This table holds the net spin moment per atom and density of states near the Fermi level for 10 crystals of space group Pm. None of it is measured: the numbers were computed with PBEsol, using GPAW. No calculation is needed for the mean atomic mass: it follows from the chemical formula. These results do not show whether all the crystals here can be made. Some of them exist only on paper.

| crystal | net moment per atom (μB) | mean atomic mass (u) | DOS within 0.2 eV of the Fermi level (states/eV per atom) |
|---|---|---|---|
| Fe4CoPd | 2.067 | 64.79 | 0.8 |
| MnFe3NiPt | 1.468 | 79.37 | 1.3 |
| Fe2Ni3Pd3 | 1.054 | 75.88 | 1.0 |
| Cr2BiSb3 | 0.671 | 113.04 | 0.6 |
| HfVN2F2 | 0.167 | 49.24 | 0.4 |
| VNi2Pd3SiGe2 | 0.152 | 73.44 | 0.7 |
| MnAl5Co2AuPt | 0.125 | 69.98 | 0.4 |
| Fe2CoPtB4 | 0.123 | 51.12 | 0.5 |
| Fe2CuPtB4 | 0.058 | 51.69 | 0.5 |
| Co3IrSi3Ge | 0.056 | 65.74 | 0.5 |

If we take only the 3 crystals that contain nickel, the density of states near the Fermi level averages 1.0 states/eV per atom. Over the remaining crystals it averages 0.5 states/eV per atom. There is a rough trend in the table: a higher density of states near the Fermi level mostly comes with a larger net spin moment per atom. An exception to watch for is Fe2CoPtB4. Its density of states near the Fermi level of 0.5 states/eV per atom is above the 0.4 states/eV per atom of HfVN2F2, and still its net spin moment per atom (0.123 μB) is smaller than that of HfVN2F2 (0.167 μB).